The table below lists the elastic constant C44, Debye temperature and density of states near the Fermi level of 8 crystals of two elements, all calculated with AM05 in VASP.

```
crystal,structure,C44 (GPa),elastic Debye temperature (K),DOS within 0.2 eV of the Fermi level (states/eV per atom)
CuSe,zinc blende,17,167.4,0.79
Au3Pd,Cu3Au type,48,183.7,0.35
ScIn3,Cu3Au type,28,233.3,0.49
ThNi2,cubic Laves,57,265.1,0.97
WS3,ReO3 type,24,349.6,0.62
OsSi,CsCl type,112,463.8,0.12
LaB6,Pm-3m,91,803.3,0.13
TiC,rock salt,172,942.3,0.15
```

Reading down the density of states near the Fermi level column, ThNi2 has the highest value at 0.97 states/eV per atom, and OsSi has the lowest at 0.12 states/eV per atom. In most rows, the elastic constant C44 is lower when the density of states near the Fermi level is higher. This is a tendency rather than a strict rule. A departure from this is found for ThNi2 and ScIn3. Although the density of states near the Fermi level of ThNi2 is higher (0.97 states/eV per atom versus 0.49 states/eV per atom), its elastic constant C44 is higher (57 GPa versus 28 GPa).